# Values of mean nearest-neighbour distance and formation energy across crystals of space group Fmm2

Calculations with r2SCAN in VASP give the mean nearest-neighbour distance and formation energy of 12 crystals of space group Fmm2, collected in the table.

| crystal | mean nearest-neighbour distance (Å) | formation energy (eV/atom) |
|---|---|---|
| Na4P3C4N | 1.8267 | 0.3148 |
| Fe2Sn3Pb | 2.7939 | 0.1941 |
| Ag12Sn3Sb | 2.9470 | 0.0218 |
| Au12Pb3Sb | 2.8558 | −0.0097 |
| ZnAu2GeSe2S2 | 2.3628 | −0.2513 |
| Al3Cu2Rh | 2.4205 | −0.3256 |
| ZnAg2GeSe2S2 | 2.3684 | −0.4086 |
| ZnCu2GeSe2S2 | 2.3125 | −0.4962 |
| Pb4TeSeS2 | 2.9347 | −0.5840 |
| Cs4Si3S3 | 2.7614 | −0.6304 |
| Cs2AgAuBr3Cl3 | 2.6836 | −1.2535 |
| Cs2PtCl3F3 | 2.3994 | −1.9223 |

Across these crystals, the mean nearest-neighbour distance does not follow the formation energy in any evident way. Among these crystals, the formation energy of Na4P3C4N is highest, at 0.3148 eV/atom. That of Cs2PtCl3F3 is lowest, at −1.9223 eV/atom.